Defect formation energy and maximum shift of a host atom of point defects in crystals that contain barium

Below are the defect formation energy and maximum shift of a host atom of 8 point defects in crystals that contain barium. The values come from PBE calculations done in Quantum ESPRESSO 7.5, not from measurement.

```
crystal     crystal structure                                      defect  defect formation energy (eV)  max. shift of a host atom (Å)
BaF2                 fluorite                 F vacancy, cell of 23 atoms                           0.6                          0.023
BaCd2Sb2                P-3m1                Cd vacancy, cell of 29 atoms                           1.6                          0.109
Ba3ZrSnO7                I4mm  O vacancy (next to 1 Sn), cell of 23 atoms                           4.3                          0.123
Ba3Ti2TaO9             P4/mmm   O vacancy (site 4 of 4), cell of 29 atoms                           5.8                          0.189
BaAlGe                  P-6m2            H interstitial, cell of 25 atoms                          -0.7                          0.198
BaSrTi2O6                P4mm  Ti vacancy (6-fold site), cell of 39 atoms                          14.2                          0.480
BaZrO3       cubic perovskite         Ba-on-Zr antisite, cell of 35 atoms                           9.3                          1.519
BaPbS2O8               Pmc2_1   S vacancy (site 2 of 2), cell of 23 atoms                           8.5                          1.831
```

At the top of the range in maximum shift of a host atom sits the S vacancy in BaPbS2O8 with 1.831 Å, and at the bottom the F vacancy in BaF2 with 0.023 Å. As a rule, the maximum shift of a host atom tends to be larger where the defect formation energy is higher.

Against the tendency, the maximum shift of a host atom of the Cd vacancy in BaCd2Sb2 is smaller than that of the H interstitial in BaAlGe (0.109 Å against 0.198 Å), even though the Cd vacancy in BaCd2Sb2 has the higher defect formation energy (1.6 eV against -0.7 eV). The Ti vacancy in BaSrTi2O6 and the S vacancy in BaPbS2O8 are another exception. The Ti vacancy in BaSrTi2O6 has the higher defect formation energy (14.2 eV against 8.5 eV), yet its maximum shift of a host atom is smaller than that of the S vacancy in BaPbS2O8 (0.480 Å against 1.831 Å). For the 5 entries that contain oxygen, the maximum shift of a host atom averages 0.828 Å. The remaining entries average 0.110 Å. Keep in mind that these are neutral defects, and that their energies assume atoms are exchanged with the pure elements.